**Calculated density of states near the Fermi level and volume per atom for crystals that contain indium**

For 7 crystals that contain indium, the density of states near the Fermi level and volume per atom were obtained from LDA calculations carried out in VASP, and the results are compiled below. The mean atomic mass is not a calculated result but follows directly from the chemical formula.

| crystal | structure | DOS within 0.2 eV of the Fermi level (states/eV per atom) | mean atomic mass (u) | volume per atom (Å³) |
|---|---|---|---|---|
| InTlCo4 | P-6m2 | 1.817 | 92 | 13.279 |
| AlInCo4 | P-6m2 | 1.710 | 63 | 11.963 |
| Y3Ga3In2 | P-6m2 | 0.890 | 88 | 23.040 |
| In4Ag3 | I4/mmm | 0.324 | 112 | 19.877 |
| TiCrIn2O6 | P-6m2 | 0.320 | 43 | 11.408 |
| InB3Sb4 | R3m | 0.302 | 79 | 21.024 |
| LuIn2Bi2As | P-6m2 | 0.061 | 150 | 34.698 |

With 34.698 Å³, the volume per atom of LuIn2Bi2As is the largest in the set. The smallest volume per atom, 11.408 Å³, is calculated for TiCrIn2O6. A broad positive correlation between mean atomic mass and volume per atom is observed, with a higher mean atomic mass mostly going together with a larger volume per atom. This tendency is not followed by InTlCo4 and InB3Sb4. Although the mean atomic mass of InTlCo4 is higher (92 u against 79 u), its volume per atom of 13.279 Å³ is smaller than the 21.024 Å³ of InB3Sb4.